## Crystals of space group P3m1 that contain sulfur, calculated lattice parameter a, density of states near the Fermi level and density

The table lists the lattice parameter a, density of states near the Fermi level and density of 16 crystals of space group P3m1 that contain sulfur, calculated with LDA in SIESTA. The mean atomic mass is determined by the formula and requires no calculation.

| crystal | a (Å) | DOS within 0.2 eV of the Fermi level (states/eV per atom) | mean atomic mass (u) | density (g/cm³) |
|---|---|---|---|---|
| Al2CuSnS5 | 3.5340 | 0.3 | 44.06 | 4.147 |
| GaIn2S4 | 3.8806 | 0.4 | 61.09 | 4.399 |
| TiNbSeS3 | 3.3123 | 0.5 | 52.65 | 4.701 |
| TiWSeS3 | 3.2316 | 0.3 | 67.81 | 6.320 |
| NbMoSe3S | 3.3056 | 0.5 | 76.30 | 6.504 |
| ZrTaTeS3 | 3.3901 | 0.8 | 82.66 | 6.698 |
| ZrReTeS3 | 3.3624 | 0.9 | 83.54 | 6.913 |
| TiWSe3S | 3.3024 | 0.2 | 83.45 | 7.139 |
| PtW2S6 | 3.1803 | 0.4 | 83.90 | 8.129 |
| TaWSeS3 | 3.2318 | 0.4 | 89.99 | 8.192 |
| WPbTe2S2 | 3.2409 | 0.5 | 118.39 | 8.635 |
| TaWSe2S2 | 3.2663 | 0.4 | 97.81 | 8.687 |
| TaReSe2S2 | 3.2864 | 0.8 | 98.20 | 8.842 |
| Re2SeS3 | 3.1080 | 0.7 | 91.26 | 8.931 |
| ReWSe3S | 3.2261 | 0.6 | 106.50 | 9.445 |
| Re2Te2SeS | 3.2734 | 0.8 | 123.11 | 9.979 |

The lattice parameter a is largest for GaIn2S4, at 3.8806 Å, and smallest for Re2SeS3, at 3.1080 Å. The density tends to fall as the lattice parameter a rises across the table.

Re2Te2SeS and PtW2S6 are one exception. Re2Te2SeS has the larger lattice parameter a of the two, 3.2734 Å compared with 3.1803 Å, while its density, 9.979 g/cm³, is higher than that of PtW2S6, 8.129 g/cm³. The mean lattice parameter a is 3.2544 Å for the 10 crystals that contain selenium and 3.4314 Å for the rest. NbMoSe3S and TaReSe2S2 differ little in lattice parameter a, 3.3056 Å compared with 3.2864 Å, but considerably in density, 6.504 g/cm³ compared with 8.842 g/cm³.

Such results leave open whether every crystal listed can be synthesized. Several are hypothetical structures.